### Calculated transverse speed of sound, longitudinal speed of sound and elastic constant C12 for crystals that contain carbon

This table covers 9 crystals that contain carbon. Its columns hold the transverse speed of sound, longitudinal speed of sound and elastic constant C12, which we obtain from r2SCAN+rVV10 calculations in VASP.

<table>
<tr><th>crystal</th><th>structure</th><th>transverse speed of sound (km/s)</th><th>longitudinal speed of sound (km/s)</th><th>C12 (GPa)</th></tr>
<tr><td>Y6AlGaC2</td><td>Fm-3m</td><td>3.9</td><td>6.2</td><td>32.0</td></tr>
<tr><td>HfSiC2</td><td>P-4m2</td><td>2.5</td><td>5.8</td><td>63.3</td></tr>
<tr><td>TiSiC2</td><td>P-4m2</td><td>4.4</td><td>9.0</td><td>64.5</td></tr>
<tr><td>SnC</td><td>zinc blende</td><td>3.7</td><td>6.2</td><td>100.2</td></tr>
<tr><td>Si5C3</td><td>P-43m</td><td>6.7</td><td>10.9</td><td>104.7</td></tr>
<tr><td>ZrC</td><td>rock salt</td><td>5.2</td><td>8.4</td><td>107.8</td></tr>
<tr><td>TiC</td><td>rock salt</td><td>6.3</td><td>10.4</td><td>127.5</td></tr>
<tr><td>NbC</td><td>rock salt</td><td>5.2</td><td>8.8</td><td>135.7</td></tr>
<tr><td>SiC</td><td>zinc blende</td><td>7.9</td><td>12.5</td><td>136.2</td></tr>
</table>

Where the transverse speed of sound is higher, the elastic constant C12 tends to be higher too. Si5C3 and NbC break the tendency. The transverse speed of sound is higher for Si5C3 (6.7 km/s, against 5.2 km/s), while the elastic constant C12 is lower for Si5C3 (104.7 GPa, against 135.7 GPa).